# Films that contain gallium compared by band gap, ionisation energy and electron affinity

Here you will find 6 films that contain gallium, each with its band gap, ionisation energy and electron affinity as calculated in CP2K at the PBE+D4 level. The crystal structures were relaxed with PBE before these calculations.

| crystal | crystal structure | film | band gap (eV) | ionisation energy (eV) | electron affinity (eV) |
|---|---|---|---|---|---|
| Ga2O3(100) | C2/m | 12.1 Å | 1.97 | 7.127 | 5.2 |
| AlGaO3(0001) | R-3 | 8.9 Å | 3.48 | 6.726 | 3.2 |
| GaCuAsBr(11-20) | R3m | 8.1 Å | 1.31 | 5.168 | 3.9 |
| AlGa2As3(11-20) | P3m1 | 8.1 Å | 1.14 | 4.968 | 3.8 |
| Ga2SbP(11-20) | R3m | 8.3 Å | 0.92 | 4.849 | 3.9 |
| AlGaPN(11-20) | R3m | 8.7 Å | 0.26 | 4.659 | 4.4 |

A larger band gap tends to come with a higher ionisation energy in this table. AlGaO3(0001) and Ga2O3(100) go against this: AlGaO3(0001) has a band gap of 3.48 eV and Ga2O3(100) one of 1.97 eV, but the ionisation energy is 6.726 eV for AlGaO3(0001) and 7.127 eV for Ga2O3(100), so that of AlGaO3(0001) is lower.